# Calculated work function, maximum atomic spin moment and density of states near the Fermi level of films that contain cobalt

Using GPAW with rSCAN, work function, maximum atomic spin moment and density of states near the Fermi level were computed for 6 films that contain cobalt, and these values make up the table below. All geometries come from an earlier relaxation with PBEsol.

```
crystal	crystal structure	film	work function (eV)	max. spin moment of an atom (μB)	DOS within 0.2 eV of the Fermi level (states/eV per atom)
BeCo(110)	CsCl type	3.6 Å	4.87	1.408	0.727
Co3Cu(001)	–	8 Å, Cu at the surface	4.99	1.946	0.868
FeCo3(001)	–	8 Å, Fe at the surface	5.31	2.958	0.767
Fe2CoPt(110)	Pmmm	4.2 Å	4.91	3.170	0.769
MnGaCo2(110)	Heusler	6.0 Å	4.83	3.469	0.936
MnCo3(001)	–	8 Å, Mn at the surface	5.03	3.475	0.997
```

As a rule, though not without exceptions, a larger maximum atomic spin moment goes together with a higher density of states near the Fermi level in this table. Against the tendency, FeCo3(001) combines a larger maximum atomic spin moment than Co3Cu(001) (2.958 μB against 1.946 μB) with a density of states near the Fermi level that is lower (0.767 states/eV per atom against 0.868 states/eV per atom). Of all entries, MnCo3(001) shows the largest maximum atomic spin moment (3.475 μB), while BeCo(110) shows the smallest (1.408 μB).